A table of formation energy, band gap and mean nearest-neighbour distance for crystals of space group P-4m2

Calculated formation energy, band gap and mean nearest-neighbour distance are given for 13 crystals of space group P-4m2, using optB88-vdW as implemented in SIESTA 5.4.2.

| crystal | formation energy (eV/atom) | band gap (eV) | mean nearest-neighbour distance (Å) |
|---|---|---|---|
| NbGaO4 | -2.5061 | 2.2 | 1.95 |
| NbAlO4 | -2.9807 | 2.1 | 1.92 |
| NbInO4 | -2.4092 | 1.9 | 2.05 |
| GaAlP2 | -0.5887 | 1.6 | 2.39 |
| YNbO4 | -3.3222 | 1.6 | 2.11 |
| B2PN | -0.5238 | 0.7 | 1.75 |
| GaInP2 | -0.2958 | 0.6 | 2.46 |
| GaBP2 | -0.2218 | 0.5 | 2.14 |
| Si3Sn | 0.1263 | 0.3 | 2.48 |
| Mn3SnC | 0.0026 | 0.0 | 2.14 |
| Mn3SnO | -0.3762 | 0.0 | 2.23 |
| Mn3SnN | -0.2611 | 0.0 | 2.14 |
| SiGe2Sn | 0.0700 | 0.0 | 2.54 |

Band gap is not monotonic along NbAlO4 2.1 eV, NbGaO4 2.2 eV, NbInO4 1.9 eV, where a single element moves down its group. Crystals with a higher formation energy tend to have a smaller band gap. An exception is GaBP2, whose formation energy of -0.2218 eV/atom exceeds that of Mn3SnO (-0.3762 eV/atom), yet whose band gap (0.5 eV) is larger than that of Mn3SnO (0.0 eV). The 4 crystals that contain niobium have a mean band gap of 2.0 eV, the others 0.4 eV.